Here we look at 18 crystals that contain oxygen. Their net spin moments per atom were calculated in SIESTA with PBEsol, and the table below shows the results. Before these calculations, all structures were relaxed with a different method, r2SCAN. Unlike the other columns, the mean atomic mass was not calculated but simply follows from the formula of each crystal.

| crystal | structure | mean atomic mass (u) | net moment per atom (μB) |
|---|---|---|---|
| Sr2FeBiO6 | P4/mmm | 53.6 | 0.408 |
| NiWO4 | P2/c | 51.1 | 0.333 |
| HfVO4 | P2_12_12 | 48.9 | 0.167 |
| HfTi2WO8 | Imm2 | 48.8 | 0.129 |
| LaFeO3 | cubic perovskite | 48.6 | 0.655 |
| KLaRu2O6 | I-42m | 47.6 | 0.309 |
| SrLaFe2O5 | P4/mmm | 46.5 | 0.848 |
| SrCaRu2O6 | I-42m | 42.6 | 0.340 |
| Y3TiO6 | P-62m | 41.1 | 0.081 |
| Cu5SbAsO10 | P1 | 39.7 | 0.002 |
| YFeO3 | P6_3/mmc | 38.5 | 0.899 |
| Ca2ZrRuO6 | P4/mmm | 36.8 | 0.194 |
| NbV2SnO8 | Immm | 36.8 | 0.249 |
| NbVO4 | I-4m2 | 34.6 | 0.311 |
| MgFe4NiO8 | R3m | 31.0 | 1.438 |
| Mg2VO3 | Immm | 24.6 | 0.000 |
| VSiO4 | I4_1md | 23.8 | 0.167 |
| TiBO3 | R-3c | 21.3 | 0.200 |

Knowing the mean atomic mass of a crystal here tells you little about its net spin moment per atom, since the two show no clear connection. If we split the table into the 5 crystals that contain iron and the remaining ones, the mean net spin moment per atom is 0.850 μB for the first group and 0.191 μB for the second.